Maximum shift of a host atom, outward shift of the neighbours and defect formation energy of molybdenum vacancies: calculated values

For 7 molybdenum vacancies, the maximum shift of a host atom, outward shift of the neighbours and defect formation energy were calculated with PET-OMat-S+D3(BJ) using UPET, and the values are given below.

```
crystal     crystal structure                                                     defect  max. shift of a host atom (Å)  mean outward shift of neighbours (Å)  defect formation energy (eV)
Mo4TeSe4S3                 Pm  Mo vacancy (next to 3 S, 2 Se and 1 Te), cell of 23 atoms                           0.50                                 -0.03                          4.90
WMo3Se6S2                  Cm                 Mo vacancy (site 1 of 3), cell of 23 atoms                           0.36                                 -0.03                          5.31
W2Mo2TeS7                P3m1                 Mo vacancy (site 1 of 2), cell of 35 atoms                           0.18                                  0.01                          6.30
WMoTe2Se2                P3m1                               Mo vacancy, cell of 23 atoms                           0.16                                 -0.04                          3.58
WMo3Se2S6               P-6m2                 Mo vacancy (site 1 of 2), cell of 35 atoms                           0.10                                  0.01                          6.26
W3MoS8                  P-6m2                               Mo vacancy, cell of 47 atoms                           0.06                                 -0.03                          6.64
WMoSe4                  P-6m2                               Mo vacancy, cell of 23 atoms                           0.05                                 -0.05                          4.89
```

Where the outward shift of the neighbours is larger, the defect formation energy is mostly higher too. An exception is found in the Mo vacancy in WMo3Se2S6 and the Mo vacancy in W3MoS8: the outward shift of the neighbours of the Mo vacancy in WMo3Se2S6 is larger (0.01 Å against -0.03 Å), yet its defect formation energy is lower (6.26 eV against 6.64 eV). The defect formation energy ranges from 3.58 eV for the Mo vacancy in WMoTe2Se2 to 6.64 eV for the Mo vacancy in W3MoS8. The energies listed are those of neutral defects, with the atoms added or removed taken from or given to the pure elements.